Results for point defects in crystals that contain bismuth: outward shift of the neighbours, maximum shift of a host atom and defect formation energy

Each row gives the calculated outward shift of the neighbours, maximum shift of a host atom and defect formation energy for one of 9 point defects in crystals that contain bismuth. The calculations used PET-OMat-S, run in UPET.

| crystal | crystal structure | defect | mean outward shift of neighbours (Å) | max. shift of a host atom (Å) | defect formation energy (eV) |
|---|---|---|---|---|---|
| KBiS2 | R-3m | Bi vacancy, cell of 27 atoms | 0.232 | 0.265 | 4.49 |
| In2Ni6BiSb | Pmm2 | In vacancy (site 1 of 2), cell of 29 atoms | 0.114 | 0.684 | 2.44 |
| ScBiSb2Te6 | – | Te vacancy (site 4 of 6), sheet, cell of 19 atoms | -0.110 | 0.462 | 1.98 |
| GaBBi2 | P3m1 | B vacancy, cell of 35 atoms | -0.110 | 0.454 | -2.00 |
| In3BiO6 | R3 | In vacancy (site 3 of 3), cell of 29 atoms | 0.249 | 0.373 | 5.08 |
| BiSb3Te6 | – | Sb-on-Te antisite (site 4 of 6), sheet, cell of 20 atoms | -0.075 | 0.092 | 1.00 |
| Au2Bi | cubic Laves | Au-on-Bi antisite, cell of 24 atoms | -0.040 | 0.065 | 0.80 |
| Bi4Te5Se | – | Te vacancy (site 2 of 3), sheet, cell of 19 atoms | -0.033 | 0.135 | 1.38 |
| GeBi2Te4 | – | Ge-on-Bi antisite (site 1 of 2), sheet, cell of 28 atoms | -0.111 | 0.302 | 0.06 |

The outward shift of the neighbours and the defect formation energy broadly increase together across the table. An exception is the Au-on-Bi antisite in Au2Bi. With a larger outward shift of the neighbours than the Te vacancy in ScBiSb2Te6 (-0.040 Å and -0.110 Å), it has the lower defect formation energy (0.80 eV and 1.98 eV). Of all entries, the In vacancy in In3BiO6 has the highest defect formation energy, at 5.08 eV. The B vacancy in GaBBi2 has the lowest, at -2.00 eV. The defects carry no charge. Atoms removed or added are exchanged with the pure elements.